### Results for crystals that contain manganese: Fermi velocity and maximum atomic spin moment

For 6 crystals that contain manganese, the Fermi velocity and maximum atomic spin moment were calculated with PBE+rVV10L using VASP 6.6.1, and the table gives the results. Before these calculations, all structures had been relaxed with PBE.

```
crystal           mean Fermi velocity (×10⁵ m/s)  max. spin moment of an atom (μB)
TaMn (Cmmm)                                4.078                             0.838
MnGa (P4/mmm)                              5.070                             2.532
TiMnSbAs (P3m1)                            3.099                             3.090
TiMnBiAs (P3m1)                            3.162                             3.288
MnFePt (Imm2)                              3.548                             3.413
MnTe (NiAs type)                           2.869                             3.941
```

Of all entries, MnGa reaches the highest Fermi velocity (5.070 ×10⁵ m/s) and MnTe the lowest (2.869 ×10⁵ m/s). Crystals with a larger maximum atomic spin moment mostly have a lower Fermi velocity. The tendency fails for MnFePt and TiMnSbAs. Although MnFePt has the larger maximum atomic spin moment, 3.413 μB against 3.090 μB, its Fermi velocity of 3.548 ×10⁵ m/s is higher than the 3.099 ×10⁵ m/s of TiMnSbAs.